A table of crystals that contain tellurium with their density and mean nearest-neighbour distance

Calculations with PBEsol in SIESTA give the density and mean nearest-neighbour distance for the 7 crystals that contain tellurium in the table below. The mean atomic mass is not a result of the calculations. It follows directly from the formula of each crystal.

\begin{tabular}{lrrr}
\hline
crystal & mean atomic mass (u) & density (g/cm³) & mean nearest-neighbour distance (Å) \\
\hline
Mg4CdTe4S (Imm2) & 75.21 & 3.92 & 2.678 \\
Cd6Te2SeS3 (P3m1) & 92.07 & 5.48 & 2.576 \\
Cd12TeSe9S2 (Cm) & 93.81 & 5.46 & 2.617 \\
GaAgTe2 (I-42d) & 108.20 & 5.86 & 2.686 \\
La4P2Te3 (P-6m2) & 111.15 & 5.38 & 3.098 \\
In2Te3 (R-3m) & 122.49 & 6.70 & 2.957 \\
HgCdTe2 (P-4m2) & 142.05 & 6.71 & 2.834 \\
\hline
\end{tabular}

In most of the table, the mean nearest-neighbour distance grows with the mean atomic mass, so that a higher mean atomic mass tends to come with a larger mean nearest-neighbour distance. One exception: HgCdTe2 has a higher mean atomic mass than La4P2Te3 (142.05 u against 111.15 u), while its mean nearest-neighbour distance is smaller (2.834 Å against 3.098 Å). The mean nearest-neighbour distance is largest for La4P2Te3, at 3.098 Å, and smallest for Cd6Te2SeS3, at 2.576 Å.

Keep in mind that such calculations cannot show whether every one of these crystals can be made, and some are known only on paper.